**The formation energy, Poisson's ratio and transverse speed of sound of crystals of space group Amm2 that contain germanium**

The table collects calculated formation energy, Poisson's ratio and transverse speed of sound for 14 crystals of space group Amm2 that contain germanium. The method was PET-MAD-S 1.6, and the program UPET 0.3.1.

| crystal | formation energy (eV/atom) | Poisson's ratio | transverse speed of sound (km/s) |
|---|---|---|---|
| PdPtGe | -0.4689 | 0.4166 | 1.467 |
| HfTiGe2 | -0.4470 | 0.3541 | 2.066 |
| ZrTiGe2 | -0.5290 | 0.3408 | 2.395 |
| Ge4SnPb3 | 0.1829 | 0.3205 | 1.669 |
| GeSn4C3 | 0.7750 | 0.2943 | 2.651 |
| GePb4C3 | 1.2500 | 0.2915 | 1.861 |
| Ge7Pb | 0.1034 | 0.2800 | 2.187 |
| Ge7C | 0.4042 | 0.2545 | 2.840 |
| W2SiGe3 | 0.0396 | 0.1856 | 3.531 |
| V2Si3Ge | -0.2780 | 0.1817 | 4.923 |
| W2Si3Ge | -0.1792 | 0.1708 | 3.930 |
| Ta2Si3Ge | -0.2868 | 0.1648 | 3.676 |
| Mo2SiGe3 | -0.1633 | 0.1479 | 4.291 |
| Mo2Si3Ge | -0.3500 | 0.1415 | 4.956 |

On the whole, the Poisson's ratio is lower where the transverse speed of sound is higher, though the tendency is not without exceptions. The tendency has exceptions. One is ZrTiGe2, which has a higher transverse speed of sound than GePb4C3 (2.395 km/s against 1.861 km/s) but a Poisson's ratio of 0.3408, higher than the 0.2915 of GePb4C3. The mean transverse speed of sound is 4.218 km/s for the 6 crystals that contain silicon and 2.142 km/s for the rest of the table.